### A computational survey of maximum atomic spin moment and maximum gap near the Fermi level in point defects in crystals that contain barium

Using GPAW at the HSE06@PBE level, I obtained the maximum atomic spin moment and maximum gap near the Fermi level for 14 point defects in crystals that contain barium, as tabulated below. The geometries come from an earlier relaxation with PBEsol, not from the method used for the properties.

```
crystal      crystal structure                                                                 defect  max. spin moment of an atom (μB)  max. gap near the Fermi level (eV)
Ba2MgB2O6                 R-3m                                                                 25% Si                             0.196                                1.97
BaSe                 rock salt                                       H interstitial, cell of 33 atoms                             0.126                                1.23
BaCl2                     Pnma                                                               12.5% La                             0.236                                5.24
BaBrF                   P4/nmm                                            F vacancy, cell of 23 atoms                             0.028                                4.27
Ba2SiO4                   Pnma                                             La-doped, cell of 28 atoms                             0.231                                5.46
BaPbF6                    R-3m  F vacancy, +1.6% biaxial strain in the (0001) plane, cell of 23 atoms                             0.245                                2.77
BaClF                   P4/nmm                                              S-doped, cell of 24 atoms                             0.435                                3.66
BaB2S4                      Cc                        B-on-S antisite (site 1 of 4), cell of 28 atoms                             0.106                                1.27
BaF2                  fluorite                                      Li interstitial, cell of 25 atoms                             0.032                                7.54
BaPCl                       Cc                         12.5% S, −3% biaxial strain in the (001) plane                             0.104                                0.77
Ba3Sr3P4O16               C2/m                                              N-doped, cell of 26 atoms                             0.263                                3.95
BaZrB2O6                   R-3                                             Nb-doped, cell of 40 atoms                             0.708                                3.99
BaSi6N8                   Imm2                                                                6.25% C                             0.212                                1.89
BaHCl                   P4/nmm                                            H vacancy, cell of 23 atoms                             0.029                                3.28
```

The maximum gap near the Fermi level ranges from 0.77 eV for BaPCl with 12.5% S to 7.54 eV for the Li interstitial in BaF2. The maximum atomic spin moment does not follow the maximum gap near the Fermi level in any clear way here. The 4 crystals that contain fluorine have a mean maximum gap near the Fermi level of 4.56 eV, against 2.91 eV for the rest.